Crystals that contain strontium: minimum optical phonon frequency, density and electronic permittivity

The table lists the minimum optical phonon frequency, density and electronic permittivity of 7 crystals that contain strontium. All values were calculated with r2SCAN+D4 in the unnamed code.

| crystal | min. optical phonon at Γ (cm⁻¹) | density (g/cm³) | electronic relative permittivity |
|---|---|---|---|
| SrSiO3 (cubic perovskite) | 258 | 5.6 | 3.666 |
| SrMg2O3 (Immm) | 115 | 4.2 | 3.273 |
| SrZn2O3 (Immm) | 96 | 6.0 | 4.139 |
| BaSrCu2S2F2 (P4mm) | 61 | 5.3 | 5.021 |
| SrBiIO2 (Cmcm) | 58 | 6.6 | 4.512 |
| SrCu2O2 (I4_1/amd) | 56 | 5.7 | 5.588 |
| BaSrO4 (Cmmm) | -82 | 5.2 | 3.245 |

Of all the crystals, SrSiO3 has the highest minimum optical phonon frequency. It is 258 cm⁻¹. At the other end stands BaSrO4, with -82 cm⁻¹. Sort the crystals by electronic permittivity. The minimum optical phonon frequency then rises and falls without a clear trend. The electronic permittivity of SrMg2O3 is 3.273, close to the 3.245 of BaSrO4. The minimum optical phonon frequency, however, is 115 cm⁻¹ for SrMg2O3 and -82 cm⁻¹ for BaSrO4. Negative entries in the phonon table are not negative frequencies. They stand for imaginary frequencies. An imaginary frequency shows that the structure is not stable in this form.